What follows are calculated minimum direct gaps for 14 crystals of four elements. I did the calculations in VASP at the r2SCAN level. The crystal structures I started from were relaxed with PBE. The column with the mean atomic mass is taken from the formula, not from the calculations.

| crystal | structure | mean atomic mass (u) | minimum direct gap (eV) |
|---|---|---|---|
| Ti2SnPb3O9 | P4mm | 65.34 | 2.832 |
| Na3TaH6O7 | R3 | 21.64 | 5.256 |
| CaHgI2F2 | R-3m | 88.74 | 2.889 |
| Cs2Sn2I3Cl3 | P-4m2 | 99.03 | 0.937 |
| Y2TaNbO8 | C2 | 48.30 | 4.346 |
| Rb2Sn2I3Cl3 | Pmmm | 89.54 | 0.291 |
| Si2GeSnO8 | Cmm2 | 31.29 | 2.801 |
| Ge4Te2SeS | P2/m | 82.09 | 0.299 |
| Al3InAs3P | R3m | 56.44 | 1.426 |
| ScNbPb2O6 | Pmm2 | 64.83 | 2.747 |
| YAl2GaO6 | R32 | 30.86 | 3.188 |
| TiInCN | R3m | 47.18 | 1.085 |
| Pb3TeSeS | Imm2 | 143.37 | 0.806 |
| Ba2HfPbO6 | Fm-3m | 75.63 | 2.470 |

Na3TaH6O7 comes out on top in minimum direct gap at 5.256 eV, while Rb2Sn2I3Cl3 sits at the bottom with 0.291 eV. I see a general trend: a larger minimum direct gap usually comes with a lower mean atomic mass. Compare CaHgI2F2 with TiInCN. The minimum direct gap of CaHgI2F2 is 2.889 eV, that of TiInCN 1.085 eV, but the mean atomic mass of CaHgI2F2, 88.74 u, is higher than that of TiInCN, 47.18 u.